Calculated with vdW-DF-C09 in SIESTA, the densities of states near the Fermi level of 8 crystals that contain ruthenium are collected in the table below. The crystal structures had been relaxed with PBEsol before these calculations. No calculation is behind the mean atomic mass. It is fixed by the formula.

\begin{tabular}{lrr}
\hline
crystal & DOS within 0.2 eV of the Fermi level (states/eV per atom) & mean atomic mass (u) \\
\hline
ZrVRuN3 (P-6) & 0.57 & 48 \\
Al4CuRu (I422) & 0.49 & 45 \\
Ru4GeC3 (R3m) & 0.63 & 64 \\
ZrTaRuN3 (P-6) & 0.58 & 69 \\
NiAgRu6 (P-6m2) & 1.52 & 97 \\
Ti3AlRu2 (P4/mmm) & 0.62 & 62 \\
SrRuO3 (I4/mcm) & 0.59 & 47 \\
ZrRuWN3 (P-6) & 0.71 & 70 \\
\hline
\end{tabular}

As a general tendency, a higher density of states near the Fermi level goes with a higher mean atomic mass in this table. Compare Ti3AlRu2 with ZrTaRuN3. The density of states near the Fermi level of Ti3AlRu2 is higher (0.62 states/eV per atom against 0.58 states/eV per atom), yet its mean atomic mass (62 u) is lower than that of ZrTaRuN3 (69 u). The highest density of states near the Fermi level in the table belongs to NiAgRu6 (1.52 states/eV per atom), the lowest to Al4CuRu (0.49 states/eV per atom).